Listed: 13 crystals that contain niobium, with their density and mean nearest-neighbour distance from MACE-MPA-0 calculations in MACE. No calculation is needed for the mean atomic mass, which follows from the formula.

| crystal | density (g/cm³) | mean atomic mass (u) | mean nearest-neighbour distance (Å) |
|---|---|---|---|
| NbSi2C3 (P3m1) | 4.3 | 31 | 1.950 |
| Nb3Ga (Pm-3n) | 8.4 | 87 | 2.662 |
| Nb4C3N (Fmm2) | 7.6 | 53 | 2.260 |
| TaNbCo4 (P-6m2) | 11.0 | 85 | 2.510 |
| Nb6SiAs (Pm-3) | 8.1 | 83 | 2.616 |
| Nb2SnO6 (R3) | 5.1 | 45 | 1.971 |
| Ta3Nb4VC5N3 (Cm) | 9.9 | 67 | 2.186 |
| NbWMo3 (Fmm2) | 11.6 | 113 | 2.724 |
| TiNbS4 (Cmmm) | 3.7 | 45 | 2.404 |
| NbSnC2 (P-4m2) | 6.3 | 59 | 2.146 |
| TaNbP2 (Cm) | 9.0 | 84 | 2.508 |
| TiNbS4 (P-4m2) | 4.1 | 45 | 2.530 |
| Hf2TiNbSe8 (Cmm2) | 6.2 | 94 | 2.550 |

- The largest mean nearest-neighbour distance belongs to NbWMo3, at 2.724 Å. The smallest belongs to NbSi2C3, at 1.950 Å.
- Crystals with a higher mean atomic mass mostly have a larger mean nearest-neighbour distance as well.
- An exception: the mean atomic mass of Ta3Nb4VC5N3 is higher than that of TiNbS4 (P-4m2) (67 u against 45 u), but its mean nearest-neighbour distance is smaller (2.186 Å against 2.530 Å).
- A further counterexample is NbSnC2 compared with TiNbS4 (Cmmm). Its mean atomic mass is higher (59 u against 45 u), and its mean nearest-neighbour distance is nevertheless smaller (2.146 Å against 2.404 Å).